The formation energy, density and bulk modulus of crystals of space group P4/nmm from calculation

Calculations with the unnamed plane-wave code at the PBEsol level supply the formation energy, density and bulk modulus of the 9 crystals of space group P4/nmm assembled in the table.

| crystal | formation energy (eV/atom) | density (g/cm³) | bulk modulus (GPa) |
|---|---|---|---|
| NaSiSn | 0.07 | 3.60 | 32.4 |
| MgAlSi | -0.04 | 2.46 | 64.8 |
| ThBi2 | -0.57 | 11.62 | 71.9 |
| ThBiSe | -1.13 | 10.60 | 81.0 |
| AlAgSi | 0.15 | 5.38 | 86.9 |
| Cu2AuPdSn2 | -0.20 | 10.88 | 121.5 |
| TaNbAl6 | -0.38 | 5.79 | 136.3 |
| TiCuW | -0.14 | 11.42 | 197.5 |
| TaRuN | -0.68 | 13.92 | 320.4 |

Taken together, the entries show the density growing with the bulk modulus in most cases, so that a higher bulk modulus mostly goes with a higher density. A counterexample is provided by TaNbAl6, whose bulk modulus is higher than that of ThBi2 (136.3 GPa against 71.9 GPa) while its density is lower (5.79 g/cm³ against 11.62 g/cm³). NaSiSn has the lowest bulk modulus in the table, 32.4 GPa, whereas that of TaRuN, 320.4 GPa, is the highest.